The table below lists the elastic constant C12, shear modulus and elastic constant C11 of 12 crystals of two elements. I calculated all values with BLYP in VASP 6.6.1.

\begin{tabular}{lrrr}
\hline
crystal & C12 (GPa) & shear modulus (GPa) & C11 (GPa) \\
\hline
BP (wurtzite) & 46 & 160 & 382 \\
MoB2 (P6/mmm) & 119 & 149 & 563 \\
WB2 (P6/mmm) & 149 & 130 & 577 \\
LaB6 (Pm-3m) & 25 & 125 & 445 \\
YB6 (Pm-3m) & 30 & 78 & 436 \\
LuB6 (Pm-3m) & 38 & 60 & 423 \\
TiAl (P4/mmm) & 62 & 60 & 172 \\
GaP (wurtzite) & 36 & 49 & 136 \\
AlP (wurtzite) & 47 & 49 & 147 \\
InP (wurtzite) & 32 & 29 & 92 \\
AlSb (wurtzite) & 25 & 29 & 84 \\
YSe (rock salt) & 24 & 27 & 162 \\
\hline
\end{tabular}

The shear modulus ranges from 27 GPa for YSe up to 160 GPa for BP. On the whole, shear modulus rises with elastic constant C11 in this table, though not in every case. Not every pair fits. The shear modulus of LaB6 is lower than that of BP (125 GPa against 160 GPa), although the elastic constant C11 of LaB6 is higher (445 GPa against 382 GPa). Another pair that breaks the pattern is YSe and GaP. Of the two, YSe has the higher elastic constant C11 (162 GPa against 136 GPa), but its shear modulus of 27 GPa is lower than the 49 GPa found for GaP. A mean shear modulus of 117 GPa holds for the 6 crystals that contain boron, and one of 40 GPa for all others.